We calculated the surface energy and work function of 19 films that contain aluminium with PBE, running Quantum ESPRESSO, and the values are set out in the table below.

| crystal | crystal structure | film | surface energy (J/m²) | work function (eV) |
|---|---|---|---|---|
| Al4P2S3(11-20) | P-6m2 | 15.1 Å | 0.37 | 4.93 |
| AlRh(110) | CsCl type | 17.0 Å | 1.75 | 4.91 |
| AlCu3(100) | Pmmn | 8.5 Å | 1.31 | 4.77 |
| Al2AgPd(110) | Heusler | 6.6 Å | 0.86 | 4.67 |
| AlFe(110) | CsCl type | 6.1 Å | 1.99 | 4.67 |
| AlNiAg(110) | I4mm | 8.5 Å | 1.19 | 4.67 |
| MnAlGe(100) | P4/nmm | 9.7 Å | 1.35 | 4.59 |
| Al2Pt(110) | antifluorite | 8.4 Å | 1.31 | 4.47 |
| AlCu(10-10) | R-3m | 4.0 Å | 1.11 | 4.44 |
| AlNiCu(010) | Cm | 4.1 Å | 1.76 | 4.35 |
| Mn3Zn2Al(110) | P4/mmm | 7.8 Å | 1.68 | 4.34 |
| AlGa4P5(100) | I-4 | 4.4 Å | 1.21 | 4.32 |
| AlW2Si3(110) | P4mm | 9.1 Å | 2.21 | 4.30 |
| Al3Cu2(10-11) | R-3m | 4.9 Å | 1.06 | 4.24 |
| Nb2AlC(10-10) | P6_3/mmc | 8.1 Å | 2.78 | 4.15 |
| ZrAlN2(10-10) | P-3m1 | 7.8 Å | 1.74 | 3.87 |
| TiTaAlC(11-20) | R3m | 6.1 Å | 2.53 | 3.54 |
| MgAl(11-20) | R-3m | 9.1 Å | 0.72 | 3.50 |
| Cs3NbAl2C3(10-10) | P-62m | 5.4 Å | 0.40 | 1.81 |

The largest work function in the table was that of Al4P2S3(11-20), 4.93 eV, and the smallest was that of Cs3NbAl2C3(10-10), 1.81 eV. In this table, knowing the surface energy of a crystal said little about its work function. The mean work function was 3.17 eV for the 3 crystals that contain carbon and 4.44 eV for the others.